Below are the maximum zone-centre phonon frequency without LO shift, formation energy and minimum optical phonon frequency of 13 crystals that contain magnesium. Every value was computed with PBE using VASP.

```
crystal,structure,"max. phonon at Γ, no LO shift (cm⁻¹)",formation energy (eV/atom),min. optical phonon at Γ (cm⁻¹)
MgTiO3,R-3,689.07,-2.9836,215.59
MgZn2HgO4,P3m1,557.41,-1.3883,26.59
MgAgF3,cubic perovskite,493.06,-2.4963,57.67
Mg2ZnCdS4,P3m1,383.80,-1.0544,37.97
Mg5Se3S2,I-4m2,370.42,-1.3130,56.69
Li2MgIn,Heusler,323.48,-0.2396,140.83
Mg2SeS,P-4m2,320.31,-1.3287,103.29
MgCdSe2,P6_3mc,302.06,-0.9336,27.04
Mg3ZnS4,Pm-3m,298.95,-1.1915,45.57
MgZn4Te4Se,Imm2,291.24,-0.5706,35.31
Mg7Hf,Fm-3m,262.30,0.0920,81.92
MgCdTeS,R3m,256.03,-0.8096,52.54
MgAg3,Cu3Au type,207.01,-0.1660,96.01
```

In this set, MgTiO3 has the lowest formation energy, at -2.9836 eV/atom, and Mg7Hf the highest formation energy, at 0.0920 eV/atom. There is a general tendency here: where the maximum zone-centre phonon frequency without LO shift is higher, the formation energy is usually lower. One exception is Mg2ZnCdS4 against Mg2SeS: Mg2ZnCdS4 has the higher maximum zone-centre phonon frequency without LO shift (383.80 cm⁻¹ against 320.31 cm⁻¹), yet its formation energy is higher, at -1.0544 eV/atom compared with -1.3287 eV/atom. Whether all of these crystals can be made is not something these calculations show. Some of them have only ever been modelled.